For 6 crystals of two elements, the longitudinal speed of sound, net spin moment per atom, Poisson's ratio and bulk modulus were calculated with PBE using SIESTA 5.4.2, and the results are given in the following table.

```
crystal,structure,longitudinal speed of sound (km/s),net moment per atom (μB),Poisson's ratio,bulk modulus (GPa)
MnF2,P4_2/mnm,5.508,0.00,0.3733,84
HfCo,CsCl type,4.474,0.38,0.3238,163
TiCo,CsCl type,6.211,0.42,0.3181,168
FeNi3,Cu3Au type,5.836,1.22,0.2974,181
MnPt3,Cu3Au type,4.349,1.09,0.3237,216
FeIr3,Cu3Au type,4.903,0.81,0.2801,267
```

Of the crystals in the table, FeNi3 had the largest net spin moment per atom, at 1.22 μB, and MnF2 the smallest, at 0.00 μB. Crystals with a higher bulk modulus tended to have a larger net spin moment per atom as well. Compared with FeNi3, FeIr3 had a higher bulk modulus, 267 GPa against 181 GPa, and yet a smaller net spin moment per atom, 0.81 μB against 1.22 μB, contrary to the tendency.